### Values of Debye temperature and elastic constant C12 for crystals of two elements

The following 12 crystals of two elements are shown with Debye temperature and elastic constant C12. The calculations used SevenNet-0 and were run in SevenNet. The mean atomic mass needs no calculation. The formula alone fixes it.

\begin{tabular}{lrrrr}
\hline
crystal & structure & elastic Debye temperature (K) & mean atomic mass (u) & C12 (GPa) \\
\hline
GeO2 & rutile & 681.09 & 34.9 & 135 \\
GaN & zinc blende & 554.47 & 41.9 & 151 \\
WB3 & R-3m & 552.65 & 54.1 & 241 \\
ScAl2 & cubic Laves & 415.87 & 33.0 & 68 \\
Si5Ge3 & P-43m & 385.52 & 44.8 & 58 \\
CoCu & NiAs type & 354.17 & 61.2 & 135 \\
ScAs & rock salt & 305.22 & 59.9 & 53 \\
InP & wurtzite & 283.95 & 72.9 & 40 \\
PdPt & P4/mmm & 228.57 & 150.8 & 106 \\
MnZn3 & Cu3Au type & 221.20 & 62.8 & 64 \\
MgAg & P3m1 & 218.98 & 66.1 & 47 \\
CdS & wurtzite & 194.47 & 72.2 & 45 \\
\hline
\end{tabular}

The Debye temperature and the mean atomic mass tend to run opposite. A higher Debye temperature usually comes with a lower mean atomic mass. Not every pair fits. For GaN the Debye temperature is 554.47 K, for ScAl2 it is 415.87 K, so GaN has the higher Debye temperature. Its mean atomic mass, 41.9 u, is still higher than that of ScAl2, 33.0 u.

InP against MnZn3 is a further exception. For InP the Debye temperature is 283.95 K, for MnZn3 it is 221.20 K, so InP has the higher Debye temperature. The mean atomic mass of InP is 72.9 u, which is higher than 62.8 u. Of these crystals, GeO2 has the highest Debye temperature, at 681.09 K. CdS has the lowest Debye temperature, at 194.47 K.